For 9 germanium vacancies, outward shift of the neighbours and maximum shift of a host atom were calculated with PBEsol in GPAW, and the table gives the results.

| crystal | crystal structure | defect | mean outward shift of neighbours (Å) | max. shift of a host atom (Å) |
|---|---|---|---|---|
| GaGeTe | – | Ge vacancy, sheet, cell of 23 atoms | -0.466 | 1.1 |
| Si7Ge5 | P3m1 | Ge vacancy (site 1 of 5), cell of 35 atoms | -0.417 | 0.5 |
| SiGe3 | Cm | Ge vacancy (site 9 of 9), cell of 35 atoms | -0.275 | 0.5 |
| Si7Ge | I-42m | Ge vacancy, cell of 31 atoms | -0.220 | 0.2 |
| Ge7Sn | Amm2 | Ge vacancy (site 2 of 5), cell of 31 atoms | -0.456 | 1.4 |
| Si3Ge7 | Imm2 | Ge vacancy (site 2 of 4), cell of 29 atoms | -0.562 | 2.0 |
| GeO2 | P3_121 | Ge vacancy, cell of 26 atoms | -0.225 | 0.6 |
| Si7Ge9 | Pm | Ge vacancy (site 5 of 9), cell of 31 atoms | -0.229 | 0.4 |
| Si4Ge2SnC3 | P3m1 | Ge vacancy (3-fold site), cell of 29 atoms | -0.479 | 0.5 |

Outward shift of the neighbours and maximum shift of a host atom tend to move in opposite directions in this table. The tendency fails for the Ge vacancy in Ge7Sn and the Ge vacancy in Si4Ge2SnC3: outward shift of the neighbours -0.456 Å against -0.479 Å, maximum shift of a host atom 1.4 Å against 0.5 Å. The crystal with the larger outward shift of the neighbours, the Ge vacancy in Ge7Sn, has the larger maximum shift of a host atom. The tendency likewise fails for the Ge vacancy in GeO2 against the Ge vacancy in Si7Ge5: a larger outward shift of the neighbours (-0.225 Å against -0.417 Å) goes with a larger maximum shift of a host atom (0.6 Å against 0.5 Å). At the ends of the outward shift of the neighbours range stand the Ge vacancy in Si3Ge7, with -0.562 Å, and the Ge vacancy in Si7Ge, with -0.220 Å.